For 10 films that contain aluminium, the band gap, ionisation energy and electron affinity were determined by calculation. The method was LDA and the code was VASP. The geometries used here were obtained from earlier relaxations with PBE.

```
crystal         crystal structure    film  band gap (eV)  ionisation energy (eV)  electron affinity (eV)
AlAs(110)             zinc blende  10.1 Å          0.766                   5.522                     4.8
Al2SeS(100)                Pmn2_1   5.6 Å          0.541                   5.192                     4.7
Al2InP3(11-20)               P3m1   8.0 Å          1.368                   5.767                     4.4
Al2CS(11-20)                 P3m1   5.2 Å          0.764                   4.775                     4.0
AlIn2As3(100)               I-4m2   4.3 Å          1.450                   5.400                     3.9
GaAlN2(11-20)                P3m1   9.5 Å          2.173                   6.121                     3.9
AlN(10-10)               wurtzite   8.1 Å          2.505                   5.925                     3.4
ScAlO3(11-20)                 R3c   7.6 Å          3.620                   6.955                     3.3
Al2O3(100)                   C2/m  17.4 Å          4.114                   7.173                     3.1
ScAlN2(11-20)                P3m1  10.0 Å          2.186                   4.586                     2.4
```

AlAs(110) shows the largest electron affinity of the set (4.8 eV). At the other end lies ScAlN2(11-20), with 2.4 eV. The electron affinity and the band gap broadly move in opposite directions: where the former is larger, the latter is usually smaller. Comparing ScAlO3(11-20) with ScAlN2(11-20) illustrates a departure from the trend. With an electron affinity of 3.3 eV against 2.4 eV, ScAlO3(11-20) might be expected to follow the pattern, yet its band gap of 3.620 eV is larger than the 2.186 eV found for ScAlN2(11-20). Among the 3 crystals that contain nitrogen, the mean electron affinity is 3.2 eV. The remaining crystals have a mean of 4.0 eV.